Films with (110) faces that contain arsenic and their electron affinity and band gap

The table lists the electron affinity and band gap of 10 films with (110) faces that contain arsenic. We calculate all values with HSE06@PBE in GPAW 26.7.0. For the geometry, we rely on a prior relaxation with r2SCAN.

```
crystal	crystal structure	film	electron affinity (eV)	band gap (eV)
LiMgAs(110)	half-Heusler	6.6 Å	3.1	1.9
YAsO4(110)	I4_1/amd	10.0 Å	3.4	5.5
Al2AsP(110)	Pmn2_1	10.2 Å	3.5	2.4
AlGa2As3(110)	Cmc2_1	11.8 Å	3.5	2.0
GaAs(110)	zinc blende	8.0 Å	3.7	1.7
Al2SbAs(110)	–	9 Å, As at the surface	3.8	1.5
AlAs(110)	zinc blende	8.0 Å	3.9	1.9
BAs(110)	zinc blende	6.8 Å	4.4	1.3
BeSiAs2(110)	I-42d	7.5 Å	4.4	1.2
MgSnAs2(110)	I-42d	6.5 Å	4.4	1.1
```

The band gap and the electron affinity mostly move in opposite directions: a larger band gap usually comes with a smaller electron affinity. Al2AsP(110) does not follow this trend. Its band gap is larger than that of LiMgAs(110) (2.4 eV against 1.9 eV), but its electron affinity is larger (3.5 eV against 3.1 eV).